The table lists the band gaps of 9 crystals of space group P2_1/m, calculated with LDA in Quantum ESPRESSO. Structures: relaxed with PBE before these calculations. Unlike the other columns, the mean atomic mass is not a result of the calculations but of the formula. Band gaps from LDA usually come out smaller than the measured ones.

```
crystal  mean atomic mass (u)  band gap (eV)
LaBO3                   39.54            4.1
Si2GeN4                 26.40            3.5
TiW                    115.85            0.0
PbSeO3                  66.83            2.7
BaSb2                  126.95            0.0
LaAsO3                  52.37            2.6
Ni3Te2                  86.26            0.0
LaSbO3                  61.73            2.1
Al6Se7                  54.98            0.0
```

Mean atomic mass and band gap mostly run opposite: a higher mean atomic mass usually means a smaller band gap. PbSeO3 and Al6Se7 go against this. PbSeO3 has the higher mean atomic mass (66.83 u against 54.98 u), yet its band gap is larger: 2.7 eV against 0.0 eV. For the 4 crystals that contain oxygen, the band gap averages 2.9 eV. For the remaining crystals it averages 0.7 eV.